### Calculated band gap, surface energy and maximum atomic spin moment of films with (100) faces that contain oxygen

Calculations with PBEsol in GPAW 26.7.0 have now been completed for 11 films with (100) faces that contain oxygen, and the table presents the resulting band gap, surface energy and maximum atomic spin moment.

| crystal | crystal structure | film | band gap (eV) | surface energy (J/m²) | max. spin moment of an atom (μB) |
|---|---|---|---|---|---|
| YMnO3(100) | Pnma | 11.2 Å | 0.0 | 1.10 | 3.51 |
| Ta2FeO6(100) | P4_2/mnm | 9.6 Å | 0.0 | 1.13 | 3.48 |
| HfVO4(100) | P-42_1m | 4.7 Å | 0.0 | 1.09 | 0.90 |
| VMnO4(100) | Cmmm | 12.6 Å | 0.0 | 0.76 | 2.59 |
| MgCuO2(100) | Pmn2_1 | 8.3 Å | 0.0 | 1.07 | 0.37 |
| CoCuO4(100) | Cmmm | 12.1 Å | 0.0 | 0.94 | 0.87 |
| CeRuPO(100) | P4/nmm | 7.9 Å | 0.0 | 1.75 | 0.39 |
| VCuTeO(100) | P4/nmm | 3.6 Å | 0.0 | 0.40 | 1.80 |
| CrSnO4(100) | Cmmm | 9.8 Å | 0.0 | 1.25 | 2.15 |
| TiVO4(100) | Cmmm | 12.9 Å | 0.0 | 0.42 | 0.92 |
| VO2(100) | P4_2/mnm | 4.5 Å | 0.0 | 0.84 | 1.00 |

No clear relation between maximum atomic spin moment and surface energy is apparent in this table. Of the crystals in the table, CeRuPO(100) has the highest surface energy, at 1.75 J/m², and VCuTeO(100) the lowest, at 0.40 J/m².